Crystals that contain sulfur: net spin moment per atom and band gap

Calculations with r2SCAN+rVV10 in VASP supply the net spin moment per atom and band gap of 11 crystals that contain sulfur, and these values make up the table below. All structures entered the calculations in the form obtained from an earlier relaxation with PBE. It should be kept in mind that the mean atomic mass follows from the formula alone and is not a computed result.

```
crystal     structure  mean atomic mass (u)  net moment per atom (μB)  band gap (eV)
Mn2TeS          P-6m2                  67.4                       0.0          0.192
MnS         NiAs type                  43.5                       0.0          0.795
MnS             I-4m2                  43.5                       0.0          2.006
Rb4MoS4         P-43m                  62.9                       0.2          0.788
Rb4MoSe2S2       Cmm2                  73.3                       0.2          0.737
Fe3Ru3S8         R-3m                  51.9                       0.5          0.000
MnCu2SnS4       I-42m                  53.6                       0.6          0.000
CrAuS2          P-3m1                  78.3                       0.8          0.000
Fe3Bi3S8         R-3m                  75.1                       0.9          0.000
GdTiSO2        P4/mmm                  53.8                       1.4          0.000
Mn2TeS             Cm                  67.4                       2.5          0.535
```

A general tendency may be observed here: the larger the net spin moment per atom, the smaller, as a rule, the band gap. Consider, as a counterexample, Mn2TeS (Cm) and Fe3Ru3S8. The net spin moment per atom is 2.5 μB for Mn2TeS (Cm) and 0.5 μB for Fe3Ru3S8, whereas the band gap is 0.535 eV and 0.000 eV, so the band gap of Mn2TeS (Cm) is larger despite its larger net spin moment per atom.